Worked example with crystals that contain nitrogen and their band gaps

For this exercise we took 13 crystals that contain nitrogen and calculated their band gaps with SCAN, using VASP 6.6.1. The results are in the table. The structures used here came from an earlier relaxation with PBE. Unlike the other columns, the mean atomic mass needed no calculation. We worked it out from the formula.

```
crystal   structure  band gap (eV)  mean atomic mass (u)
Zr2Hf3N5       R-3m          0.000                  78.8
Nb2Mo4N3       C2/m          0.000                  68.0
Hf2TiVN4       P2/m          0.000                  64.0
YGaIn3N5        R3m          0.398                  57.3
Ga3In5N8        P-4          0.322                  56.0
TcN       NiAs type          0.000                  55.5
ZrMoN2        P-3m1          0.000                  53.8
Zr3TiN4       Pm-3m          0.000                  47.2
HfSi2N4       I-42d          3.278                  41.5
Ge3N4         I-43d          1.868                  39.1
Ti2N2O       Cmc2_1          2.345                  27.9
Si2GeN4          Pm          4.010                  26.4
Si5GeN8          Pm          4.361                  23.2
```

- As a rule, a higher mean atomic mass went along with a smaller band gap in this table. The rule was a tendency, and it had exceptions.
- The trend did not hold for every pair. YGaIn3N5 had the higher mean atomic mass (57.3 u against 47.2 u), yet its band gap (0.398 eV) was larger than that of Zr3TiN4 (0.000 eV).
- Averaged over the 3 crystals that contain silicon, the band gap was 3.883 eV. Averaged over the others, it was 0.493 eV.